### Calculated formation energy and volume per atom for crystals that contain tantalum

For 13 crystals that contain tantalum, the formation energy and volume per atom were calculated with r2SCAN+rVV10 using the unnamed plane-wave code. The results are collected in the following table. The column for mean atomic mass requires no calculation, since it is determined by the chemical formula.

```
crystal    structure  mean atomic mass (u)  formation energy (eV/atom)  volume per atom (Å³)
TaRe            Cmmm                   184                       −0.25                  16.0
TaSnTe4         P2/m                   135                       −0.27                  30.8
TaMoTe4         P2/m                   131                       −0.26                  26.7
Ta8Nb2Si5       C2/m                   118                       −0.01                  17.4
TiTaRu2         P2/m                   108                       −0.20                  15.5
Ta2Al3Pt    P6_3/mmc                   106                       −0.69                  15.3
HfTa6C7         Immm                    96                       −0.82                  11.2
TaPb2BiO6       Amm2                    90                       −1.86                  16.4
Ba2TaBiO6      Fm-3m                    76                       −2.82                  15.8
Ta2PdP3F3         Cm                    69                       −1.29                  16.0
Ti3TaMn4        C2/m                    68                       −0.13                  13.2
TaVC2         P4/mmm                    64                       −0.63                  10.1
TaAlO4            Pc                    45                       −3.23                   9.7
```

Crystals with a larger volume per atom tend to have a higher mean atomic mass as well, although the relation is not strict. A counterexample is provided by Ta2PdP3F3 and Ta2Al3Pt. The former has the larger volume per atom, 16.0 Å³ as opposed to 15.3 Å³, but the lower mean atomic mass, 69 u as opposed to 106 u.